All values of density of states near the Fermi level and maximum atomic spin moment in the table refer to 7 oxygen-doped crystals and were computed with VASP at the PBEsol level.

| crystal | crystal structure | defect | DOS within 0.4 eV of the Fermi level (states/eV per atom) | max. spin moment of an atom (μB) |
|---|---|---|---|---|
| Na2Mn2AsP | P4mm | O-doped, cell of 24 atoms | 0.569 | 2.0 |
| MnN | zinc blende | O-doped, cell of 32 atoms | 0.936 | 1.9 |
| Mn2Co2N | Cmmm | O-doped, cell of 25 atoms | 0.819 | 2.6 |
| ZrFe4P2 | P4_2/mnm | O-doped, cell of 28 atoms | 1.027 | 1.0 |
| TaFeB | P-62m | O-doped, cell of 27 atoms | 0.493 | 0.4 |
| Co2B | I4/mcm | O-doped, cell of 24 atoms | 1.080 | 1.1 |
| Fe3N | P6_322 | O-doped, cell of 24 atoms | 0.907 | 2.2 |

Comparing the maximum atomic spin moment with the density of states near the Fermi level, we find no clear trend in this table.